For this part of the report we calculated the band gaps of 10 crystals of space group C2 using HSE06@PBE in GPAW, and the results are collected in the table. All crystal structures come from an earlier relaxation with PBEsol. The mean atomic mass in the table is not a calculated result, since it follows directly from the formula.

\begin{tabular}{lrr}
\hline
crystal & band gap (eV) & mean atomic mass (u) \\
\hline
ZnCdBi4Se8 & 0.77 & 117.5 \\
ZnIn2Te2Se2 & 1.30 & 101.2 \\
Al2Ga2P3Cl3 & 1.89 & 39.3 \\
AlGa2In3P6 & 2.01 & 58.1 \\
AlGa2As2P & 2.06 & 57.9 \\
SiSnSe2S2 & 2.56 & 61.5 \\
ZnGa2Se2S2 & 2.77 & 61.0 \\
Sn3CO8 & 2.83 & 41.3 \\
SiGeS2O2 & 3.57 & 32.8 \\
Li4C2SO5 & 5.25 & 13.7 \\
\hline
\end{tabular}

In general, the mean atomic mass goes down as the band gap goes up, although not in every case. ZnGa2Se2S2 and Al2Ga2P3Cl3 depart from this pattern. The band gap is larger for ZnGa2Se2S2 (2.77 eV) than for Al2Ga2P3Cl3 (1.89 eV), yet the mean atomic mass of ZnGa2Se2S2, at 61.0 u, is higher than the 39.3 u found for Al2Ga2P3Cl3. Of all the crystals in the table, Li4C2SO5 has the largest band gap (5.25 eV) and ZnCdBi4Se8 the smallest (0.77 eV). The 3 crystals that contain oxygen have a mean band gap of 3.88 eV, compared with 1.91 eV for the others.